Distance to the site's neighbours and change in volume per atom of silicon-doped crystals

This table lists 18 silicon-doped crystals. For each one it gives the distance to the site's neighbours and change in volume per atom. All values were calculated with PBEsol in Quantum ESPRESSO.

```
crystal     crystal structure                                                              defect  mean distance to neighbours (Å)  change in volume (%)
ZrHf3O8                  Pmm2                                          Si-doped, cell of 24 atoms                            1.688                 -1.00
GaIn5As2N4               P31m                                          Si-doped, cell of 36 atoms                            2.496                 -0.31
In3AsP2                  P3m1                                          Si-doped, cell of 24 atoms                            2.557                  0.54
GaBP2                    P3m1                                          Si-doped, cell of 36 atoms                            2.217                 -0.78
AlGaCO                   P3m1                                          Si-doped, cell of 36 atoms                            2.336                  1.78
AlP                      Imm2   Si-doped, −1% biaxial strain in the (110) plane, cell of 32 atoms                            2.404                  0.57
RbMgBO3              P6_3/mmc                                          Si-doped, cell of 36 atoms                            1.645                  3.54
HfO2                   P2_1/c                                          Si-doped, cell of 24 atoms                            2.027                 -2.68
ScBS3                   I-4m2                                          Si-doped, cell of 25 atoms                            2.208                  2.59
YAl2InN4                 P3m1  Si-doped, +3% biaxial strain in the (0001) plane, cell of 32 atoms                            1.837                 -0.75
NaPN2                   I-42d                                          Si-doped, cell of 32 atoms                            1.723                  1.84
In3SbAs2                 P3m1                                          Si-doped, cell of 24 atoms                            2.569                 -2.30
Sc4AlN5                  R-3m                                          Si-doped, cell of 40 atoms                            2.413                  3.22
AlGaInP3                 Imm2                                          Si-doped, cell of 30 atoms                            2.477                  0.55
AlGaAsP                   R3m                                          Si-doped, cell of 28 atoms                            2.349                 -0.82
YSc2GaN4                 Pmmm                                          Si-doped, cell of 32 atoms                            2.499                  4.76
GaIn3P4                 P-43m                                          Si-doped, cell of 32 atoms                            2.501                  0.47
Ga3AsN2                  P3m1                                          Si-doped, cell of 24 atoms                            2.283                  4.84
```

Which crystal has the largest distance to the site's neighbours? That's Si-doped In3SbAs2, at 2.569 Å. The smallest belongs to Si-doped RbMgBO3, at 1.645 Å. Compare the change in volume per atom with the distance to the site's neighbours. There's no clear pattern in this table. Now group them. Crystals that contain oxygen: 4 of them, mean distance to the site's neighbours 1.924 Å. All the others: mean distance to the site's neighbours 2.324 Å.